# Table of distance to the site's neighbours and change in volume per atom for point defects in crystals that contain germanium

For 11 point defects in crystals that contain germanium, the distance to the site's neighbours and change in volume per atom were calculated with MACE-MPA-0+D3(BJ) in MACE 0.3.16 and collected in the table below.

```
crystal    crystal structure                      defect  mean distance to neighbours (Å)  change in volume (%)
Mg2GeSnO6                 R3  In-doped, cell of 40 atoms                           2.1789                 1.741
Si2GeO6                   C2                     4.17% N                           1.6997                 0.846
KAlGeO4                 P31c                    16.7% Si                           1.6377                -0.859
CaGe2O5                  P-1                       5% Se                           2.3763                 4.483
ZnCu2GeS4              I-42m                    12.5% Cl                           2.5908                 2.601
KNaGeF6                F-43m                     16.7% O                           1.8463                 3.599
Zr3GeO8                I-42m   S-doped, cell of 24 atoms                           2.4686                 5.396
Ge3Sn                   P3m1                      25% In                           2.6096                 0.583
Zn2GeSnN4                 Pc                     6.25% C                           2.0358                 0.360
ZnGeO3                  Pnma  In-doped, cell of 40 atoms                           2.1210                 3.178
Ca3GeO                 Pm-3m  As-doped, cell of 40 atoms                           3.3830                -0.465
```

As-doped Ca3GeO showed the largest distance to the site's neighbours in the table (3.3830 Å), while the smallest distance to the site's neighbours, 1.6377 Å, was found for KAlGeO4 with 16.7% Si. Sorting the crystals by distance to the site's neighbours left their values of change in volume per atom without any clear pattern.